### Calculated formation energy and net spin moment per atom outside the frozen 4f shells of crystals that contain iron

The formation energy and net spin moment per atom outside the frozen 4f shells of 12 crystals that contain iron were calculated with PBE. The program was VASP 6.6.1. The results are in the table. Unlike the other values, the mean atomic mass follows directly from the formula.

| crystal | formation energy (eV/atom) | mean atomic mass (u) | net moment per atom, without frozen 4f (μB) |
|---|---|---|---|
| Nd3CrFeSe7 (P6_3) | -1.551 | 91.11 | 0.000 |
| Er8FeGe2Sb4 (I-42m) | -0.649 | 135.08 | 0.011 |
| HoFeGe (Pnma) | -0.511 | 97.80 | 0.000 |
| Tm3Fe4Ge4 (Immm) | -0.498 | 92.79 | 0.000 |
| NdAl3GaFe (Pmma) | -0.420 | 58.46 | 0.000 |
| HoCr2Fe4As6 (Cmcm) | -0.189 | 72.45 | 0.857 |
| Pr2Fe4Ge5 (Ibam) | -0.178 | 78.94 | 0.792 |
| Tb2Zn8Fe (P4/mmm) | -0.117 | 81.52 | 0.150 |
| TmFe8CoGe2 (I4_1/amd) | -0.117 | 68.32 | 1.487 |
| PrFe5Sn (Pnma) | -0.040 | 76.98 | 1.536 |
| Dy2Fe15Co2C (C2/m) | -0.037 | 64.63 | 1.741 |
| Li2Nd3Fe6 (Im-3m) | 0.212 | 71.06 | 1.062 |

Sort the crystals by net spin moment per atom outside the frozen 4f shells. The formation energy then mostly grows as well. So a larger net spin moment per atom outside the frozen 4f shells tends to mean a higher formation energy. The trend has exceptions. One is Er8FeGe2Sb4. Its net spin moment per atom outside the frozen 4f shells is 0.011 μB, above the 0.000 μB of NdAl3GaFe. But its formation energy, -0.649 eV/atom, is lower than the -0.420 eV/atom of NdAl3GaFe.